### Formation energy, maximum zone-centre phonon frequency without LO shift, transverse speed of sound and Young's modulus in crystals that contain potassium, calculated values

This table covers 11 crystals that contain potassium. It shows the formation energy, maximum zone-centre phonon frequency without LO shift, transverse speed of sound and Young's modulus of each. The values were computed with PET-OMat-S, using UPET.

```
crystal,structure,formation energy (eV/atom),"max. phonon at Γ, no LO shift (cm⁻¹)",transverse speed of sound (km/s),Young's modulus (GPa)
KOs2S6,Fd-3m,-0.112,439,2.433,69.49
K3NaH4,Pmmm,-0.190,814,2.829,27.60
KN3,R-3m,-0.254,2165,1.759,13.35
KPd2As2,P4/mmm,-0.398,202,2.134,75.78
K5Sr2Bi3,I4/mmm,-0.528,121,1.515,20.95
K2BiSbTe4,C2/m,-0.576,139,1.691,36.64
KMgAs,P4/nmm,-0.677,286,2.523,43.29
KGeI3,cubic perovskite,-0.852,62,1.652,27.21
KCrSeS,R3m,-0.882,294,2.842,75.56
K2SnI6,P2_1/c,-0.991,153,0.691,5.08
RbKLiInCl6,F-43m,-1.778,279,1.954,27.65
```

The highest transverse speed of sound belongs to KCrSeS, with 2.842 km/s. The lowest belongs to K2SnI6, with 0.691 km/s. Crystals with a higher transverse speed of sound mostly have a higher Young's modulus as well. This is a tendency, not a strict rule. Compare K3NaH4 with KPd2As2. The transverse speed of sound is higher for K3NaH4, at 2.829 km/s against 2.134 km/s. The Young's modulus of K3NaH4, 27.60 GPa, is nevertheless lower than that of KPd2As2, 75.78 GPa.